For 13 crystals of space group Cmmm, we calculated the density of states near the Fermi level and maximum atomic spin moment with PBEsol, using VASP. The results are given below. The calculations start from structures previously relaxed with PBE. The mean atomic mass follows from the formula alone and does not depend on the calculations.

\begin{tabular}{lrrr}
\hline
crystal & DOS within 0.2 eV of the Fermi level (states/eV per atom) & max. spin moment of an atom (μB) & mean atomic mass (u) \\
\hline
FeRu & 1.362 & 2.642 & 78.5 \\
Fe4Co3Ni & 1.041 & 2.760 & 57.4 \\
Fe3Co2Pd & 1.031 & 2.893 & 65.3 \\
Fe4Co3Pt & 1.022 & 2.816 & 74.4 \\
Fe4Co3Pd & 1.021 & 2.829 & 63.3 \\
Fe7Pd & 0.930 & 2.689 & 62.2 \\
MnFe3Co2 & 0.817 & 2.584 & 56.7 \\
Fe3Co & 0.745 & 2.516 & 56.6 \\
Fe4Ni3Pt & 0.643 & 2.691 & 74.3 \\
TiRuO4 & 0.573 & 0.855 & 35.5 \\
Cu2AgF4 & 0.568 & 0.403 & 44.4 \\
VGeO4 & 0.500 & 0.948 & 31.3 \\
TiVO4 & 0.483 & 0.938 & 27.1 \\
\hline
\end{tabular}

Fe3Co2Pd has the largest maximum atomic spin moment in the table, and Cu2AgF4 has the smallest maximum atomic spin moment. A higher mean atomic mass is, in most cases, accompanied by a larger maximum atomic spin moment. The trend does not hold for FeRu and Fe4Co3Pd. Although the mean atomic mass of FeRu is higher (78.5 u compared with 63.3 u), its maximum atomic spin moment is smaller, at 2.642 μB against 2.829 μB.